### Crystals of four elements: net spin moments per atom

Calculated with optB86b-vdW in VASP, the net spin moments per atom of 7 crystals of four elements are summarized in the following table. For the geometries, we relied on an earlier relaxation with rVV10. Unlike the other columns, the mean atomic mass is obtained from the formula rather than from the calculations.

<table>
<tr><th>crystal</th><th>mean atomic mass (u)</th><th>net moment per atom (μB)</th></tr>
<tr><td>FePtH4O4 (P2/m)</td><td>32</td><td>0.2</td></tr>
<tr><td>CoCuH4O4 (P-1)</td><td>19</td><td>0.4</td></tr>
<tr><td>CoAuH4O4 (P-1)</td><td>32</td><td>0.2</td></tr>
<tr><td>TiReMo2Te8 (Pmm2)</td><td>121</td><td>0.0</td></tr>
<tr><td>MnFeH4O4 (P2/m)</td><td>18</td><td>0.9</td></tr>
<tr><td>ReSnSe2S2 (P-3m1)</td><td>88</td><td>0.1</td></tr>
<tr><td>FeNiH4O4 (P2/m)</td><td>18</td><td>0.6</td></tr>
</table>

A larger net spin moment per atom mostly goes together with a lower mean atomic mass. Of the crystals in the table, 3 contain iron. Their mean net spin moment per atom is 0.6 μB, whereas that of the others is 0.2 μB. Among the crystals listed, the largest net spin moment per atom is found for MnFeH4O4, at 0.9 μB, while TiReMo2Te8 has the smallest, at 0.0 μB.